Properties of germanium vacancies in crystals that contain lead: maximum shift of a host atom, outward shift of the neighbours and defect formation energy

For each of 9 germanium vacancies in crystals that contain lead, the table records the maximum shift of a host atom, outward shift of the neighbours and defect formation energy as calculated with PET-OMat-S in UPET.

| crystal | crystal structure | defect | max. shift of a host atom (Å) | mean outward shift of neighbours (Å) | defect formation energy (eV) |
|---|---|---|---|---|---|
| Ge11Pb | P3m1 | Ge vacancy (site 3 of 11), cell of 47 atoms | 2.39 | −0.62 | 0.085 |
| Si4Ge5Pb | R3m | Ge vacancy (site 4 of 5), cell of 29 atoms | 2.13 | −0.63 | 2.598 |
| SiGe2Pb | P3m1 | Ge vacancy (next to 1 Pb and 3 Si), cell of 31 atoms | 2.06 | −0.51 | 0.559 |
| GePb2 | I-4m2 | Ge vacancy, cell of 29 atoms | 0.85 | −0.53 | 0.705 |
| GePb3C2 | P3m1 | Ge vacancy, cell of 23 atoms | 0.71 | −0.33 | −1.518 |
| PbGeO3 | R3c | Ge vacancy, cell of 29 atoms | 0.65 | 0.23 | 4.713 |
| GePb | zinc blende | Ge vacancy, cell of 31 atoms | 0.46 | −0.46 | 0.958 |
| Ge2PbC3 | P3m1 | Ge vacancy (site 2 of 2), cell of 23 atoms | 0.33 | 0.07 | 3.917 |
| Si5Ge5Pb2 | P3m1 | Ge vacancy (site 5 of 5), cell of 35 atoms | 0.29 | −0.26 | 2.489 |

In this table the largest maximum shift of a host atom belongs to the Ge vacancy in Ge11Pb (2.39 Å) and the smallest to the Ge vacancy in Si5Ge5Pb2 (0.29 Å). The outward shift of the neighbours and the maximum shift of a host atom broadly move in opposite directions: where the former is larger, the latter is usually smaller. The tendency does not hold for the Ge vacancy in PbGeO3 and the Ge vacancy in Si5Ge5Pb2. With an outward shift of the neighbours of 0.23 Å, the Ge vacancy in PbGeO3 exceeds the Ge vacancy in Si5Ge5Pb2 (−0.26 Å), while its maximum shift of a host atom of 0.65 Å is larger than the 0.29 Å of the Ge vacancy in Si5Ge5Pb2. Only neutral defects are treated, and the energies refer to atoms exchanged with the pure elements.